## Films that contain tantalum compared by ionisation energy and minimum direct gap

Collected below are 10 films that contain tantalum and their ionisation energy and minimum direct gap, each value the result of an LDA calculation in VASP 6.6.1.

\begin{tabular}{lrrrr}
\hline
crystal & crystal structure & film & ionisation energy (eV) & minimum direct gap (eV) \\
\hline
YTaO4(010) & P2/c & 5.4 Å & 7.957 & 4.70 \\
LiTaO3(11-20) & R3c & 5.1 Å & 6.604 & 3.86 \\
LuTaO4(010) & Pc & 15.1 Å & 7.678 & 3.72 \\
TaAlO4(100) & I-4m2 & 7.6 Å & 7.268 & 3.30 \\
Ta2O5(010) & Cmmm & 6.5 Å & 5.916 & 2.91 \\
ScTaO4(001) & P2/c & 5.1 Å & 7.110 & 2.80 \\
TaNbO5(100) & Pmn2\_1 & 5.7 Å & 6.403 & 2.53 \\
TaNO(001) & P2\_1/c & 7.6 Å & 7.193 & 1.77 \\
Li2TaNbN4(010) & C2/m & 7.6 Å & 4.618 & 0.49 \\
TaSeN(010) & P2\_1/c & 5.7 Å & 6.212 & 0.41 \\
\hline
\end{tabular}

By and large, the larger the minimum direct gap, the higher the ionisation energy. The tendency has exceptions, among them Ta2O5(010) and TaNO(001). Although the minimum direct gap of Ta2O5(010) is larger, at 2.91 eV against 1.77 eV, its ionisation energy is lower: 5.916 eV against 7.193 eV. LiTaO3(11-20) and TaAlO4(100) break the pattern too: LiTaO3(11-20) has the larger minimum direct gap of the two (3.86 eV against 3.30 eV), yet its ionisation energy of 6.604 eV is lower than the 7.268 eV of TaAlO4(100).